So far, 10 films that contain selenium have been calculated with LDA in Quantum ESPRESSO, and their mean nearest-neighbour distance, minimum direct gap and ionisation energy are listed in the table.

```
crystal	crystal structure	film	mean nearest-neighbour distance (Å)	minimum direct gap (eV)	ionisation energy (eV)
SiSe2O6(010)	P2_1/c	6.5 Å	1.753	2.50	7.296
Zn5Se2S3(11-20)	R3m	5.7 Å	2.279	2.33	6.100
K2Se(111)	antifluorite	12.9 Å	3.216	2.13	3.610
Pb5SeS4(100)	I4/mmm	4.2 Å	2.695	1.75	5.019
ZnCdSe2(11-20)	R3m	8.1 Å	2.427	1.51	5.865
Cd2TeSe(11-20)	P3m1	8.8 Å	2.611	1.45	5.723
SnPb4Se5(100)	I4/mmm	4.3 Å	2.774	1.31	4.878
Zn3Hg2Te4Se(010)	Imm2	4.3 Å	2.551	1.09	5.047
Pb2TeSe(11-20)	R-3m	8.8 Å	2.877	0.84	4.923
Sc2SeS2(100)	I-4m2	7.6 Å	2.455	0.45	5.844
```

Crystals with a higher ionisation energy mostly have a smaller mean nearest-neighbour distance, though not in every case. Against this trend, Cd2TeSe(11-20) has a higher ionisation energy than Zn3Hg2Te4Se(010) (5.723 eV and 5.047 eV), but its mean nearest-neighbour distance of 2.611 Å is larger than the 2.551 Å of Zn3Hg2Te4Se(010). For ionisation energy, the range runs from 3.610 eV for K2Se(111) up to 7.296 eV for SiSe2O6(010).